Below are 14 crystals that contain germanium. Their densities of states near the Fermi level were calculated using HSE06 as implemented in the unnamed plane-wave code. Before the calculations, the structures were relaxed using r2SCAN. The mean atomic mass follows from the formula alone and needs no calculation.

| crystal | mean atomic mass (u) | DOS within 0.2 eV of the Fermi level (states/eV per atom) |
|---|---|---|
| YPt2Ge2 (P4/nmm) | 124.9 | 0.41 |
| Zr6GeBi2 (P-62m) | 115.3 | 0.29 |
| SiGePb (C2/m) | 102.6 | 0.06 |
| Zr2TaGe2 (P4/mbm) | 101.7 | 0.31 |
| Ta2Si3Ge (Amm2) | 86.5 | 0.25 |
| BaCuGe3 (I4mm) | 83.8 | 0.17 |
| WMoSi2Ge2 (Cmmm) | 80.2 | 0.06 |
| BaMgGe (P4/nmm) | 78.1 | 0.07 |
| TiPdGe (P-62m) | 75.6 | 0.23 |
| ZrTiGe (I4/mmm) | 70.6 | 0.51 |
| CaNi2Ge2 (I4/mmm) | 60.5 | 0.45 |
| ScNiGe (P-62m) | 58.8 | 0.44 |
| Mo2Si3Ge (Amm2) | 58.1 | 0.05 |
| SiGeC (C2/m) | 37.6 | 0.03 |

Of these crystals, ZrTiGe has the highest density of states near the Fermi level, at 0.51 states/eV per atom, whilst SiGeC has the lowest density of states near the Fermi level, at 0.03 states/eV per atom. Knowing the mean atomic mass of a crystal here says little about its density of states near the Fermi level. Splitting the table, the 5 crystals that contain silicon give a mean density of states near the Fermi level of 0.09 states/eV per atom, the remainder 0.32 states/eV per atom. ScNiGe and Mo2Si3Ge are close in mean atomic mass, 58.8 u against 58.1 u, but not in density of states near the Fermi level, 0.44 states/eV per atom against 0.05 states/eV per atom.